For 12 point defects in crystals that contain zinc, the defect formation energy and outward shift of the neighbours were calculated with MACE-MPA-0+D3(BJ). The calculations were run in MACE, and the results are collected in the table.

| crystal | crystal structure | defect | defect formation energy (eV) | mean outward shift of neighbours (Å) |
|---|---|---|---|---|
| MgZnSi2O6 | R3 | O vacancy (next to 2 Si and 1 Zn), cell of 39 atoms | 6.5 | -0.1 |
| Zn2Sn3O8 | P6_3mc | Zn vacancy (4-fold site), cell of 25 atoms | 5.4 | 0.1 |
| MgZn2CdO4 | R3m | O vacancy (next to 1 Cd and 3 Mg), cell of 31 atoms | 5.3 | -0.1 |
| LiNbZnO4 | P4_122 | Zn vacancy, cell of 27 atoms | 5.1 | 0.1 |
| MgZnO2 | P3m1 | Zn vacancy (site 1 of 2), cell of 31 atoms | 4.7 | 0.1 |
| MgZnSe2 | P3m1 | Se vacancy (site 4 of 6), cell of 35 atoms | 4.2 | -0.4 |
| Li6ZnCl8 | Fm-3m | Cl vacancy (6-fold site), cell of 29 atoms | 3.6 | 0.2 |
| Zn2SeS | P-4m2 | Zn vacancy, cell of 31 atoms | 2.8 | -0.1 |
| ZnN6 | C2 | Zn vacancy, cell of 27 atoms | 2.0 | 0.2 |
| ZnCdTe2 | P3m1 | Cd vacancy, cell of 35 atoms | 1.6 | -0.3 |
| MgZn2Se3 | P3m1 | Zn-on-Mg antisite, cell of 24 atoms | 1.1 | -0.1 |
| ZnSiO3 | Imm2 | Si-on-Zn antisite, cell of 30 atoms | 0.7 | 0.0 |

The defect formation energy of the O vacancy in MgZnSi2O6, 6.5 eV, is the highest value in the table. At the other end, 0.7 eV is obtained for the Si-on-Zn antisite in ZnSiO3. When the outward shift of the neighbours and the defect formation energy are compared across the table, no consistent relation is found. Among the listed crystals, 6 contain oxygen. Their mean defect formation energy is 4.6 eV, against 2.5 eV for the others. Defect energies are for neutral defects, with atoms exchanged with the pure elements.